# Computed density of states near the Fermi level and net spin moment per atom of selected crystals of space group I-42m

For 12 crystals of space group I-42m, density of states near the Fermi level and net spin moment per atom were computed at the PBEsol level using GPAW 26.7.0 and are summarized in the table. The mean atomic masses listed are formula-based values, not calculation results.

```json
[
  {"crystal": "MnAg2GeTe4", "DOS within 0.2 eV of the Fermi level (states/eV per atom)": 0.38, "mean atomic mass (u)": 106.7, "net moment per atom (μB)": 0.59},
  {"crystal": "MnCu2SnTe4", "DOS within 0.2 eV of the Fermi level (states/eV per atom)": 0.28, "mean atomic mass (u)": 101.4, "net moment per atom (μB)": 0.56},
  {"crystal": "FeCu2GeS4", "DOS within 0.2 eV of the Fermi level (states/eV per atom)": 0.32, "mean atomic mass (u)": 48.0, "net moment per atom (μB)": 0.48},
  {"crystal": "FeCu2SnS4", "DOS within 0.2 eV of the Fermi level (states/eV per atom)": 0.40, "mean atomic mass (u)": 53.7, "net moment per atom (μB)": 0.47},
  {"crystal": "FeCu2SnSe4", "DOS within 0.2 eV of the Fermi level (states/eV per atom)": 0.45, "mean atomic mass (u)": 77.2, "net moment per atom (μB)": 0.45},
  {"crystal": "FeAg2GeTe4", "DOS within 0.2 eV of the Fermi level (states/eV per atom)": 0.79, "mean atomic mass (u)": 106.8, "net moment per atom (μB)": 0.42},
  {"crystal": "MnCu2PbS4", "DOS within 0.2 eV of the Fermi level (states/eV per atom)": 0.34, "mean atomic mass (u)": 64.7, "net moment per atom (μB)": 0.38},
  {"crystal": "CoCu2SnS4", "DOS within 0.2 eV of the Fermi level (states/eV per atom)": 0.46, "mean atomic mass (u)": 54.1, "net moment per atom (μB)": 0.33},
  {"crystal": "BaCaRu2O6", "DOS within 0.2 eV of the Fermi level (states/eV per atom)": 0.58, "mean atomic mass (u)": 47.6, "net moment per atom (μB)": 0.32},
  {"crystal": "BaRu2PbO6", "DOS within 0.2 eV of the Fermi level (states/eV per atom)": 0.51, "mean atomic mass (u)": 64.3, "net moment per atom (μB)": 0.32},
  {"crystal": "ZrTl2NiTe4", "DOS within 0.2 eV of the Fermi level (states/eV per atom)": 0.89, "mean atomic mass (u)": 133.6, "net moment per atom (μB)": 0.15},
  {"crystal": "Cu2SiO4", "DOS within 0.2 eV of the Fermi level (states/eV per atom)": 0.53, "mean atomic mass (u)": 31.3, "net moment per atom (μB)": 0.00}
]
```

The data show a general trend of net spin moment per atom falling with increasing density of states near the Fermi level. FeAg2GeTe4 deviates from this trend: its density of states near the Fermi level (0.79 states/eV per atom) exceeds that of BaRu2PbO6 (0.51 states/eV per atom), yet its net spin moment per atom (0.42 μB) is larger than that of BaRu2PbO6 (0.32 μB).

The net spin moment per atom averages 0.21 μB over the 3 entries that contain oxygen and 0.43 μB over all other entries. The net spin moment per atom ranges from 0.00 μB for Cu2SiO4 to 0.59 μB for MnAg2GeTe4.

These calculations do not establish whether all of these crystals can be synthesised. Some are known only as computed structures.